### Calculated minimum direct gaps of crystals of space group P4/mmm that contain oxygen

Calculated values of the minimum direct gaps for 18 crystals of space group P4/mmm that contain oxygen are summarized below. The calculations used evGW0@r2SCAN as implemented in VASP. Prior to these calculations, the structures were relaxed with r2SCAN. The mean atomic mass in the table is not a result of the calculations but follows directly from the formula.

| crystal | minimum direct gap (eV) | mean atomic mass (u) |
|---|---|---|
| BaTiAl2O6 | 2.112 | 33.5 |
| ZrHfPb2O6 | 2.441 | 78.0 |
| HfTiPb2O6 | 2.679 | 73.7 |
| HfSnPb2O6 | 2.889 | 80.8 |
| ZrTiPb2O6 | 2.908 | 64.9 |
| K2TaNbO6 | 3.382 | 44.8 |
| BaCaSn2O6 | 3.491 | 51.1 |
| BaCaTi2O6 | 3.690 | 36.9 |
| BaZrAl2O6 | 3.809 | 37.9 |
| SrCaSn2O6 | 3.941 | 46.1 |
| LaYSc2O6 | 4.029 | 41.4 |
| Ba2HfTiO6 | 4.073 | 59.7 |
| LaYIn2O6 | 4.409 | 55.3 |
| BaHfAl2O6 | 4.416 | 46.6 |
| BaCaZr2O6 | 5.300 | 45.6 |
| Ba2ZrHfO6 | 5.406 | 64.0 |
| LaYAl2O6 | 5.481 | 37.8 |
| BaCaHf2O6 | 5.899 | 63.0 |

The minimum direct gap ranges from 2.112 eV for BaTiAl2O6 to 5.899 eV for BaCaHf2O6. The data give no clear sign that the minimum direct gap depends on the mean atomic mass. For BaTiAl2O6 2.112 eV, BaZrAl2O6 3.809 eV, BaHfAl2O6 4.416 eV, which varies one element down a group of the periodic table, each step raises the minimum direct gap.